Computed effective hole mass and band gap of crystals of space group P-4m2

For 10 crystals of space group P-4m2, the effective hole mass and band gap given below were computed with Elk 10.4.9 at the PBE level. Structural relaxation preceded the present calculations and was carried out with PBEsol. The mean atomic mass is not a computed quantity but follows directly from the chemical formula.

```
crystal      hole mass (mₑ)  band gap (eV)  mean atomic mass (u)
MgCdTe2                0.29           1.53                    98
Mg2ZnCdTe4             0.29           1.55                    92
GaAlSb2                0.10           0.46                    85
Al3InSb2As2            0.15           0.87                    74
CdZnS2                 0.34           1.50                    60
Al2SbP                 0.24           0.64                    52
Al3InAs2P2             0.26           1.33                    51
NbInO4                 1.58           2.05                    45
YAlN2                  1.20           0.86                    36
ScGaN2                 1.26           1.96                    36
```

The effective hole mass ranges from 0.10 mₑ for GaAlSb2 to 1.58 mₑ for NbInO4. In general, the effective hole mass is larger where the band gap is larger, although the relation is not strict. One departure from the trend concerns MgCdTe2 and YAlN2: the band gap of MgCdTe2 is larger (1.53 eV versus 0.86 eV), yet its effective hole mass (0.29 mₑ) is smaller than that of YAlN2 (1.20 mₑ). For the 3 entries that contain antimony, the mean effective hole mass amounts to 0.16 mₑ, as against 0.75 mₑ for the rest.